## Effective electron mass, band gap and density for crystals of four elements

Below are effective electron mass, band gap and density of 9 crystals of four elements, all computed with r2SCAN in VASP 6.6.1. Calculations of this kind leave open whether all these crystals can be made. Some of them exist only on paper.

| crystal | electron mass (mₑ) | band gap (eV) | density (g/cm³) |
|---|---|---|---|
| Cd4HgTeSe4 (Cm) | 0.06 | 0.5 | 6.01 |
| AlGaIn6Se8 (Amm2) | 0.44 | 0.6 | 5.20 |
| LaAl2BiO6 (I-42m) | 0.31 | 3.0 | 7.66 |
| Zn5CdW2N8 (P1) | 0.81 | 2.6 | 7.49 |
| Cd4HgTe4Se (P1) | 0.07 | 0.7 | 6.06 |
| HfGeSn2As4 (Cm) | 0.65 | 0.5 | 5.62 |
| Hg2Pb6Se5S3 (Pm) | 0.20 | 1.2 | 7.78 |
| LaYAu2O4 (P-6m2) | 0.54 | 3.1 | 7.92 |
| HfCd4SiO8 (P2/m) | 0.24 | 1.7 | 7.73 |

- As band gap rises, density mostly rises too.
- Against this tendency, the band gap of LaAl2BiO6 exceeds that of Hg2Pb6Se5S3 (3.0 eV against 1.2 eV), while its density is lower: 7.66 g/cm³ against 7.78 g/cm³.
- The 3 crystals that contain oxygen have a mean band gap of 2.6 eV. The others average 1.0 eV.